# Table of band gap and ionisation energy for sheets that contain zirconium

The values in this table are band gap and ionisation energy for 8 sheets that contain zirconium, calculated in Quantum ESPRESSO at the rev-vdW-DF2 level.

| crystal | form | band gap (eV) | ionisation energy (eV) |
|---|---|---|---|
| Zr2Hf3S10 | single layer | 1.158 | 6.6 |
| ZrSnF6 | 2 layers | 4.137 | 6.6 |
| ZrS2 | 2 layers | 1.010 | 6.6 |
| ZrHfSe3S | 2 layers | 0.434 | 5.8 |
| ZrHf2Se5S | 2 layers | 0.523 | 5.8 |
| ZrHf4Se10 | 2 layers | 0.457 | 5.8 |
| ZrSe2 | 2 layers | 0.344 | 5.7 |
| ZrHf2Se6 | 2 layers | 0.405 | 5.7 |

In most cases, a crystal whose band gap is larger also has an ionisation energy that is higher. Looking at the band gap, the range runs from 0.344 eV for ZrSe2 up to 4.137 eV for ZrSnF6. The 5 crystals that contain selenium have a mean band gap of 0.433 eV, while the rest average 2.102 eV.